This table covers 8 films with (0001) faces that contain cobalt. Their maximum atomic spin moment and work function come from PBE calculations run in SIESTA. Structures come from a prior relaxation with PBEsol.

| crystal | crystal structure | film | max. spin moment of an atom (μB) | work function (eV) |
|---|---|---|---|---|
| TaCo3(0001) | – | 10 Å, Co at the surface | 1.086 | 4.7 |
| Co(0001) | – | 12 Å, Co at the surface | 1.703 | 4.7 |
| Co3W(0001) | P6_3/mmc | 8.1 Å | 0.624 | 4.8 |
| FeCo2(0001) | P-3m1 | 18.2 Å | 2.447 | 4.8 |
| Ta5Co9Ag6(0001) | – | 10 Å, Ag at the surface | 0.517 | 4.9 |
| Co2Pd(0001) | – | 12 Å, Pd at the surface | 1.774 | 5.0 |
| Co2Ru(0001) | – | 12 Å, Ru at the surface | 1.625 | 5.1 |
| Co2Ir(0001) | – | 12 Å, Ir at the surface | 1.696 | 5.1 |

FeCo2(0001) has the largest maximum atomic spin moment, 2.447 μB, while Ta5Co9Ag6(0001) has the smallest, 0.517 μB. The work function does not follow the maximum atomic spin moment in any clear way here.